This section collects density, elastic constant C11 and elastic constant C44 for 16 elemental crystals. All values are my own WC results from SIESTA 5.4.2.

```
crystal  structure  density (g/cm³)  C11 (GPa)  C44 (GPa)
Fe             fcc             9.27        354     238.95
Se          P3_221             5.37         52      44.97
Mo             bcc            10.28        494     108.90
Mg          I4/mmm             1.79         28      35.17
Si        P6_3/mmc             2.29        181      45.83
Ag        P6_3/mmc            10.62        155      29.92
Pb             fcc            11.16         50      15.31
As           Pm-3m             6.12        195      25.26
Fe             bcc             8.42        305     112.32
In             bcc             7.24         42       9.38
Ag             bcc            10.53        116      74.04
Pd        P6_3/mmc            12.06        275      40.69
Ge         diamond             5.13        113      55.85
Na          I4/mmm             1.05         12       6.69
C          diamond             3.47       1037     556.74
In             fcc             7.33         41       6.65
```

Of all entries, C shows the highest elastic constant C44 (556.74 GPa) and In (fcc) the lowest (6.65 GPa). On the whole, the elastic constant C11 rises with the elastic constant C44, though not for every pair. The tendency does not hold for Se and As. Although Se has the higher elastic constant C44, 44.97 GPa compared with 25.26 GPa, its elastic constant C11 of 52 GPa is lower than the 195 GPa of As.